**Table of band gap and volume per atom for crystals that contain oxygen**

The table lists 13 crystals that contain oxygen with their band gap and volume per atom. All values were calculated with PBE in VASP.

```
crystal       structure  band gap (eV)  volume per atom (Å³)
VWO4               Cmmm           0.00                 10.86
ZrFeO3              R3c           0.23                 11.84
HfTi3O8            Cmmm           1.93                 11.18
WTeO6              P2_1           0.31                 13.55
Zn3CuO4            Amm2           0.00                 12.28
Re2WMoO12          P4mm           0.00                 13.83
NaLi7O4            R-3m           2.24                 13.04
La5LuO9            P3m1           3.70                 16.03
TaW3O8             P2/m           0.00                 11.49
KNaTaNbO6            R3           2.27                 12.94
GaInO2         P6_3/mmc           0.00                 13.29
Ba6Sr6Pb4SO3       Fmm2           0.00                 33.62
CaLi2SiO4         I-42m           5.25                 10.60
```

No clear connection between the volume per atom and the band gap can be seen here. Take NaLi7O4, with a volume per atom of 13.04 Å³, and GaInO2, with 13.29 Å³. The two are close. The band gap, at 2.24 eV and 0.00 eV, is not.